In the table below are the transverse speed of sound, Grüneisen parameter, heat capacity at 300 K and volume per atom of 11 crystals that contain oxygen. These values were not taken from elsewhere but calculated by us with PET-OMAD-S in UPET.

| crystal | structure | transverse speed of sound (km/s) | Grüneisen parameter at 300 K | isobaric heat capacity at 300 K (J/(K·mol of atoms)) | volume per atom (Å³) |
|---|---|---|---|---|---|
| AlHO2 | Pmn2_1 | 6.55 | 1.26 | 13.0 | 7.01 |
| CO2 | P4_32_12 | 6.59 | 1.06 | 11.8 | 7.53 |
| NbAlO4 | C2/c | 4.24 | 1.81 | 17.8 | 9.43 |
| HfSiO4 | I4_1/a | 3.82 | 1.16 | 16.8 | 9.61 |
| WGe3O8 | Immm | 4.03 | 1.56 | 19.0 | 10.12 |
| ScTaO4 | P2/c | 3.20 | 0.78 | 18.9 | 11.55 |
| GaIn2Cu3O6 | C2/m | 2.67 | 0.95 | 20.1 | 12.68 |
| Zn3CdO4 | Cm | 2.22 | 0.40 | 20.6 | 12.80 |
| Zn4SO3 | P-43m | 2.49 | 0.65 | 21.1 | 13.38 |
| YTaO4 | I4_1/amd | 2.55 | 0.76 | 19.6 | 14.45 |
| SiO2 | I-42d | 3.67 | 0.50 | 15.3 | 15.24 |

As the Grüneisen parameter becomes larger, the volume per atom generally becomes smaller, though a few crystals may depart from this pattern. The comparison between WGe3O8 and CO2 runs the other way. Although the Grüneisen parameter of WGe3O8 is larger, at 1.56 against 1.06, its volume per atom is larger, at 10.12 Å³ against 7.53 Å³.